## Calculated volume per atom and density of crystals of space group Cmmm

The table below lists the volume per atom and density of 17 crystals of space group Cmmm, as calculated with PBE in VASP 6.6.1. The mean atomic mass given in the table was not a result of the calculations but followed from the chemical formula.

| crystal | volume per atom (Å³) | density (g/cm³) | mean atomic mass (u) |
|---|---|---|---|
| W3Cl | 16.6 | 14.7 | 146.7 |
| HfNb2CN2 | 12.7 | 8.8 | 67.4 |
| Ho3N | 31.6 | 6.7 | 127.2 |
| In4Sb | 30.7 | 6.3 | 116.2 |
| NbAl2N3 | 11.4 | 4.6 | 31.5 |
| Ti2H | 13.3 | 4.0 | 32.2 |
| CsH5 | 12.8 | 3.0 | 23.0 |
| Sc2AlP3 | 20.3 | 2.9 | 35.0 |
| Al3N | 14.6 | 2.7 | 23.7 |
| MoH6 | 9.0 | 2.7 | 14.6 |
| SiF | 17.0 | 2.3 | 23.5 |
| MnH4 | 8.8 | 2.2 | 11.8 |
| C4N | 9.6 | 2.2 | 12.4 |
| Mg2O | 19.7 | 1.8 | 21.5 |
| Be3Al2 | 15.7 | 1.7 | 16.2 |
| B5N | 11.1 | 1.7 | 11.3 |
| BC5 | 12.1 | 1.6 | 11.8 |

A higher mean atomic mass was usually found in the crystals whose volume per atom was larger. One exception was Mg2O, whose volume per atom of 19.7 Å³ was larger than the 12.7 Å³ of HfNb2CN2, while its mean atomic mass, 21.5 u, was lower than that of HfNb2CN2, 67.4 u. Splitting the table gave a mean volume per atom of 11.0 Å³ for the 4 crystals that contain hydrogen and of 17.2 Å³ for the others.